The table lists the volume per atom and density of 11 crystals of two elements, calculated with PBE0 in VASP. The mean atomic mass is not a calculated result but follows from the formula.

| crystal | mean atomic mass (u) | volume per atom (Å³) | density (g/cm³) |
|---|---|---|---|
| CdTe (zinc blende) | 120.00 | 35.3 | 5.64 |
| SiO2 (P4_12_12) | 20.03 | 14.3 | 2.33 |
| HgTe (zinc blende) | 164.09 | 35.5 | 7.67 |
| SrO (P6_3/mmc) | 51.81 | 20.3 | 4.24 |
| MgO (WC type) | 20.15 | 9.6 | 3.49 |
| BAs (CsCl type) | 42.87 | 11.8 | 6.01 |
| AlRu (CsCl type) | 64.03 | 13.2 | 8.07 |
| SiO2 (P4_2/nmc) | 20.03 | 10.9 | 3.05 |
| BN (zinc blende) | 12.41 | 5.8 | 3.54 |
| CdS (rock salt) | 72.23 | 20.4 | 5.88 |
| AlN (zinc blende) | 20.49 | 10.4 | 3.27 |

HgTe has the largest volume per atom, 35.5 Å³, while BN has the smallest, 5.8 Å³. Crystals with a higher mean atomic mass mostly have a larger volume per atom as well. The tendency fails for AlN and SiO2 (P4_12_12). Although AlN has the higher mean atomic mass, 20.49 u against 20.03 u, its volume per atom of 10.4 Å³ is smaller than the 14.3 Å³ of SiO2 (P4_12_12).